Point defects in crystals that contain arsenic, with calculated maximum gap near the Fermi level and maximum shift of a host atom

For 10 point defects in crystals that contain arsenic, the maximum gap near the Fermi level and maximum shift of a host atom given here were computed at the LDA level using VASP.

| crystal | crystal structure | defect | max. gap near the Fermi level (eV) | max. shift of a host atom (Å) |
|---|---|---|---|---|
| AlGa2In2As5 | Cm | Al-on-Ga antisite (site 2 of 2), cell of 30 atoms | 0.4 | 0.008 |
| Al2AsP | P3m1 | P-on-As antisite (site 2 of 3), cell of 48 atoms | 1.1 | 0.064 |
| As2Se3 | – | Se-on-As antisite (6-fold site), sheet, cell of 30 atoms | 0.5 | 0.077 |
| AlGaSbAs | P3m1 | As-on-Sb antisite, −2% biaxial strain in the (0001) plane, cell of 36 atoms | 0.3 | 0.171 |
| GaIn2AsP2 | Imm2 | P-on-Ga antisite, cell of 30 atoms | 0.2 | 0.187 |
| AlBAs2 | R3m | As-on-Al antisite, cell of 28 atoms | 0.2 | 0.230 |
| Al3GaAsP3 | R3m | P vacancy (next to 4 Al), cell of 31 atoms | 0.3 | 0.339 |
| Al3As2P | P3m1 | P vacancy (site 1 of 2), cell of 35 atoms | 0.6 | 0.394 |
| Al2InSb2As | I-4m2 | As vacancy, cell of 29 atoms | 0.2 | 0.550 |
| Al2SbAs | R3m | Al vacancy (next to 3 As and 1 Sb), +1.5% biaxial strain in the (0001) plane, cell of 51 atoms | 0.6 | 0.727 |

The maximum gap near the Fermi level and the maximum shift of a host atom appear to be unrelated for the crystals considered here.